# Calculated c-axis Drude plasma energy, Debye temperature and c-axis product of resistivity and mean free path for crystals of space group P4/nmm

Here are 14 crystals of space group P4/nmm with their c-axis Drude plasma energy, Debye temperature and c-axis product of resistivity and mean free path. These values come from r2SCAN calculations run in the unnamed code.

| crystal | c-axis Drude plasma energy (eV) | elastic Debye temperature (K) | c-axis product of resistivity and mean free path (×10⁻¹⁶ Ω m²) |
|---|---|---|---|
| MoSiGe | 2.423 | 634.92 | 53.27 |
| NaZnGe | 2.549 | 262.94 | 49.00 |
| WSiGe | 2.888 | 544.04 | 41.40 |
| TaNbN | 2.679 | 433.34 | 34.99 |
| TiRuGe | 2.955 | 367.09 | 26.81 |
| YTiGa | 2.093 | 341.01 | 23.53 |
| RuSiGe | 4.110 | 467.37 | 21.61 |
| WSiAs | 3.661 | 386.20 | 16.79 |
| ZrAg | 4.192 | 305.55 | 16.58 |
| LaRuC | 3.180 | 255.97 | 15.87 |
| MoSiAs | 3.744 | 475.60 | 15.02 |
| HfNbN | 4.266 | 448.33 | 13.24 |
| TaRuGe | 4.421 | 318.13 | 12.61 |
| NbMo | 7.690 | 382.68 | 7.69 |

In this set, MoSiGe has the highest Debye temperature, 634.92 K, and LaRuC the lowest, 255.97 K. For these crystals, knowing the c-axis product of resistivity and mean free path doesn't tell you much about the Debye temperature. Splitting the table helps here: 5 crystals contain silicon, with a mean Debye temperature of 501.63 K, while the others average 346.12 K.